## Results for crystals of four elements: transverse speed of sound and formation energy

This table contains 10 crystals of four elements. Their transverse speed of sound and formation energy were not taken from experiment but calculated with PET-OMAD-S in UPET.

```json
[
  {"crystal": "Mg2ZnCd2Te5 (R3m)", "transverse speed of sound (km/s)": 1.62, "formation energy (eV/atom)": -0.550},
  {"crystal": "Pb6Te2Se3S (Pm)", "transverse speed of sound (km/s)": 1.66, "formation energy (eV/atom)": -0.473},
  {"crystal": "ZrSiGe4Sn2 (Cm)", "transverse speed of sound (km/s)": 1.91, "formation energy (eV/atom)": 0.052},
  {"crystal": "In3SbAsP (P3m1)", "transverse speed of sound (km/s)": 2.04, "formation energy (eV/atom)": -0.123},
  {"crystal": "LuYOs4Si4 (Cmmm)", "transverse speed of sound (km/s)": 2.55, "formation energy (eV/atom)": -0.685},
  {"crystal": "AlGa3In8P12 (P1)", "transverse speed of sound (km/s)": 2.72, "formation energy (eV/atom)": -0.268},
  {"crystal": "Sr6BiSbN2 (Fm-3m)", "transverse speed of sound (km/s)": 2.85, "formation energy (eV/atom)": -0.985},
  {"crystal": "Sc3Cu2AuSi3 (Amm2)", "transverse speed of sound (km/s)": 3.42, "formation energy (eV/atom)": -0.771},
  {"crystal": "Hf2NbC2N (I4mm)", "transverse speed of sound (km/s)": 3.75, "formation energy (eV/atom)": -1.234},
  {"crystal": "HfTi2MoC4 (C2/m)", "transverse speed of sound (km/s)": 4.35, "formation energy (eV/atom)": -0.737}
]
```

The formation energy ranges from −1.234 eV/atom for Hf2NbC2N to 0.052 eV/atom for ZrSiGe4Sn2. In general, a higher transverse speed of sound goes with a lower formation energy in this table, although the relation does not hold for every pair. Against this tendency, the formation energy of In3SbAsP (−0.123 eV/atom) is higher than that of Mg2ZnCd2Te5 (−0.550 eV/atom), even though the transverse speed of sound of In3SbAsP (2.04 km/s) is higher than that of Mg2ZnCd2Te5 (1.62 km/s).